Table of point defects in crystals that contain oxygen with distance to the site's neighbours, maximum gap near the Fermi level and substitution energy

The following table holds calculated distance to the site's neighbours, maximum gap near the Fermi level and substitution energy for 15 point defects in crystals that contain oxygen. VASP was used with LDA for all of them.

```
crystal    crystal structure                      defect  mean distance to neighbours (Å)  max. gap near the Fermi level (eV)  substitution energy (eV)
SrTiO3      cubic perovskite  Ni-doped, cell of 40 atoms                           1.8742                               0.416                     8.201
ScInCu2O4              P-3m1  Zr-doped, cell of 32 atoms                           2.1058                               1.063                     1.185
HfGeO4                  Cmmm  Ga-doped, cell of 24 atoms                           1.9988                               2.055                     1.217
Ba3W2O9                 R-3c   K-doped, cell of 28 atoms                           2.9223                               3.475                     4.689
KLaTi2O6              P4/mmm  Ba-doped, cell of 40 atoms                           2.7951                               2.000                    −1.780
La3YO6                  P3m1   N-doped, cell of 30 atoms                           2.6899                               3.070                     5.652
BaZrO3      cubic perovskite  Ni-doped, cell of 35 atoms                           1.9236                               1.945                     9.242
SnPbBi2O6                 R3  Zr-doped, cell of 40 atoms                           2.1205                               2.073                    −5.368
MgO                 P4_2/mnm  Ga-doped, cell of 32 atoms                           1.8889                               3.173                     3.034
GeSn3O8                 Immm  Ga-doped, cell of 24 atoms                           1.9880                               1.400                     1.538
WMoO6                   P4mm  Ta-doped, cell of 32 atoms                           1.9649                               0.441                    −0.500
SiGeO4               P-42_1m   B-doped, cell of 24 atoms                           1.9355                               3.594                     2.170
MgZn2CdO4                 Pm  Ga-doped, cell of 32 atoms                           1.8703                               0.832                    −1.804
Sr3Ca2O5                C2/m  Sc-doped, cell of 30 atoms                           2.2107                               3.121                    −0.285
TiSiO4                  Cmmm  Ga-doped, cell of 24 atoms                           1.9521                               1.661                     5.165
```

Compare the distance to the site's neighbours with the substitution energy. No clear pattern appears. Ni-doped SrTiO3 (1.8742 Å) and Ga-doped MgZn2CdO4 (1.8703 Å) are close in distance to the site's neighbours. In substitution energy they are far apart, at 8.201 eV and −1.804 eV. The highest substitution energy in the table belongs to Ni-doped BaZrO3, at 9.242 eV. The lowest belongs to Zr-doped SnPbBi2O6, at −5.368 eV.